# Density and volume per atom of crystals that contain carbon

AM05 calculations in Quantum ESPRESSO supplied the density and volume per atom of the 8 crystals that contain carbon in the following table. The mean atomic mass is fixed by the composition and is not an outcome of the calculations.

```
crystal    structure  mean atomic mass (u)  density (g/cm³)  volume per atom (Å³)
SnC         wurtzite                  65.4             6.82                15.923
HfSiC2         P-4m2                  57.6             7.35                13.023
HfSiC2        P6_3mc                  57.6             7.34                13.040
ZrGeC2          P3m1                  47.0             5.53                14.106
TiC         P6_3/mmc                  29.9             4.21                11.817
KSrCO3F        P-6m2                  29.4             3.00                16.248
CaC2          I4/mmm                  21.4             2.27                15.664
SiC      zinc blende                  20.0             3.21                10.373
```

- No crystal in the table exceeds KSrCO3F in volume per atom (16.248 Å³), and none falls below SiC (10.373 Å³).
- Whether the density is high or low tells little about the volume per atom of these crystals.
- Density is the ratio of the mean atomic mass to the volume per atom. In units of u and Å³, this ratio times 1.6605 gives the density in g/cm³.
- For the 3 crystals that contain silicon, the mean volume per atom comes to 12.145 Å³. The remaining crystals average 14.752 Å³.